For 19 crystals of space group Cmc2_1, we calculated band gap, mean nearest-neighbour distance and effective electron mass with PBEsol as implemented in GPAW 26.7.0, and the results are collected below. The mean atomic mass simply comes from the formula and is not an output of the calculations.

| crystal | band gap (eV) | mean nearest-neighbour distance (Å) | electron mass (mₑ) | mean atomic mass (u) |
|---|---|---|---|---|
| Cu2AuCl3 | 0.317 | 2.29 | 0.492 | 72 |
| Cs2Te3 | 0.518 | 3.21 | 0.561 | 130 |
| Rb2Se3 | 0.633 | 2.80 | 0.501 | 82 |
| Cs2Se3 | 0.674 | 2.85 | 0.487 | 101 |
| GaIn2P3 | 0.955 | 2.43 | 0.073 | 65 |
| Si2As2O | 0.986 | 1.95 | 0.370 | 44 |
| Ba2YInSe5 | 1.065 | 2.80 | 0.199 | 97 |
| RbNaS3 | 1.165 | 2.49 | 0.554 | 41 |
| Si2P2S | 1.223 | 2.20 | 0.341 | 30 |
| Rb2S3 | 1.244 | 2.56 | 0.595 | 53 |
| RbKS3 | 1.254 | 2.53 | 0.597 | 44 |
| Cs2S3 | 1.287 | 2.61 | 0.647 | 72 |
| GePbO2 | 1.439 | 1.99 | 0.302 | 78 |
| ScIn2N3 | 1.550 | 2.11 | 0.358 | 53 |
| Mg2PbSe2S | 2.054 | 2.53 | 0.783 | 74 |
| Ti2N2O | 2.124 | 1.84 | 0.918 | 28 |
| YAl2N3 | 2.213 | 1.95 | 0.592 | 31 |
| Mg3TeSe2 | 2.386 | 2.61 | 0.177 | 60 |
| Al4CO4 | 3.746 | 1.81 | 0.377 | 20 |

For these crystals, the band gap does not follow the effective electron mass in any consistent way. Compare Si2As2O and Al4CO4: almost equal in effective electron mass (0.370 mₑ against 0.377 mₑ), but well apart in band gap (0.986 eV against 3.746 eV). Looking at the effective electron mass, Ti2N2O sits at the top with 0.918 mₑ, while GaIn2P3 is at the bottom with 0.073 mₑ. If we split the table, the 3 crystals that contain indium average 0.210 mₑ in effective electron mass, the remaining ones 0.518 mₑ.